The table lists the density of states near the Fermi level, formation energy and heat capacity at 300 K of 10 crystals of two elements, calculated with PBEsol in VASP 6.6.1.

| crystal | structure | DOS within 0.2 eV of the Fermi level (states/eV per atom) | formation energy (eV/atom) | isobaric heat capacity at 300 K (J/(K·mol of atoms)) |
|---|---|---|---|---|
| YIr | CsCl type | 0.507 | -0.777 | 24.64 |
| NbSb2 | C2/m | 0.159 | -0.329 | 24.07 |
| TaPd | P4/mmm | 0.741 | -0.319 | 24.84 |
| NiB | Pnma | 0.396 | -0.299 | 19.08 |
| GaMo3 | Pm-3n | 0.448 | -0.194 | 23.56 |
| LiZn3 | P6_3/mmc | 0.243 | -0.153 | 23.91 |
| Al2Cu | Cmcm | 0.351 | -0.064 | 24.19 |
| Ta3Nb | Fm-3m | 1.352 | 0.003 | 25.32 |
| SrCa | P4/mmm | 1.232 | 0.015 | 25.88 |
| NiRh3 | P-6m2 | 1.825 | 0.075 | 25.07 |

The heat capacity at 300 K ranges from 19.08 J/(K·mol of atoms) for NiB to 25.88 J/(K·mol of atoms) for SrCa. On the whole, a higher heat capacity at 300 K goes with a higher density of states near the Fermi level. The tendency does not hold for NbSb2 and NiB. Although NbSb2 has a higher heat capacity at 300 K (24.07 J/(K·mol of atoms), compared with 19.08 J/(K·mol of atoms)), its density of states near the Fermi level is lower: 0.159 states/eV per atom against 0.396 states/eV per atom. Likewise, Al2Cu has the higher heat capacity at 300 K when compared with GaMo3 (24.19 J/(K·mol of atoms) against 23.56 J/(K·mol of atoms)), but the density of states near the Fermi level of Al2Cu, 0.351 states/eV per atom, is lower than that of GaMo3, 0.448 states/eV per atom. Although the heat capacity at 300 K of TaPd (24.84 J/(K·mol of atoms)) is close to that of NiRh3 (25.07 J/(K·mol of atoms)), their densities of states near the Fermi level differ clearly, at 0.741 states/eV per atom and 1.825 states/eV per atom.